Listed here are 10 crystals with the spinel structure together with their elastic constant C11, lattice parameter a and bulk modulus. All values were obtained from MACE-MPA-0 calculations carried out in MACE 0.3.16.

| crystal | C11 (GPa) | a (Å) | bulk modulus (GPa) |
|---|---|---|---|
| Cr2FeTe4 | 61.79 | 11.33 | 42 |
| Lu2HgS4 | 78.44 | 11.19 | 60 |
| Lu2CdS4 | 86.81 | 11.14 | 66 |
| CuRh2Te4 | 110.39 | 11.07 | 79 |
| Lu2ZnS4 | 100.22 | 10.83 | 69 |
| FeCo2S4 | 258.29 | 9.29 | 152 |
| Ti2CoO4 | 224.55 | 8.52 | 162 |
| TiNi2O4 | 262.84 | 8.43 | 169 |
| Mg2SiO4 | 285.51 | 8.18 | 161 |
| Al2CuO4 | 240.98 | 8.17 | 182 |

Of the crystals listed, Cr2FeTe4 has the largest lattice parameter a, at 11.33 Å, and Al2CuO4 has the smallest, at 8.17 Å. As a rule, though with some exceptions, the bulk modulus is lower for crystals whose lattice parameter a is larger.

Against this tendency, the bulk modulus of CuRh2Te4 is higher than that of Lu2ZnS4, 79 GPa as opposed to 69 GPa, even though CuRh2Te4 has the larger lattice parameter a of the two (11.07 Å as opposed to 10.83 Å). Along Lu2ZnS4 10.83 Å, Lu2CdS4 11.14 Å, Lu2HgS4 11.19 Å, where a single element is exchanged for the one below it in the periodic table, every step brings an increase in lattice parameter a. Averaged over the 4 crystals that contain oxygen, the lattice parameter a is 8.32 Å. The remaining crystals give a mean of 10.81 Å.